### Computed volume per atom, density of states at the Fermi level and density for a set of crystals of two elements

Each row of the table corresponds to one of 7 crystals of two elements and gives its volume per atom, density of states at the Fermi level and density. The values were calculated with GFN1-xTB using tblite 0.8.0.

| crystal | structure | volume per atom (Å³) | DOS at the Fermi level (states/eV per atom) | density (g/cm³) |
|---|---|---|---|---|
| Ge7Pb | P3m1 | 26.183 | 0.113 | 5.7 |
| Ge7Sn | P-43m | 25.175 | 0.023 | 5.2 |
| Ge3C | R3m | 18.609 | 0.112 | 5.1 |
| Ge7C | P-43m | 21.260 | 0.079 | 5.1 |
| WS3 | ReO3 type | 25.443 | 0.479 | 4.6 |
| SiGe | NiAs type | 18.626 | 0.495 | 4.5 |
| ZrS2 | fluorite | 20.406 | 0.443 | 4.2 |

Across the table, crystals with a higher density tend to have a lower density of states at the Fermi level, although the trend is not strict. Set against Ge7C, Ge7Pb breaks the pattern: with 5.7 g/cm³ its density is higher than the 5.1 g/cm³ of Ge7C, but with 0.113 states/eV per atom its density of states at the Fermi level is higher than the 0.079 states/eV per atom of Ge7C. The density of states at the Fermi level is highest for SiGe, with 0.495 states/eV per atom, and lowest for Ge7Sn, with 0.023 states/eV per atom.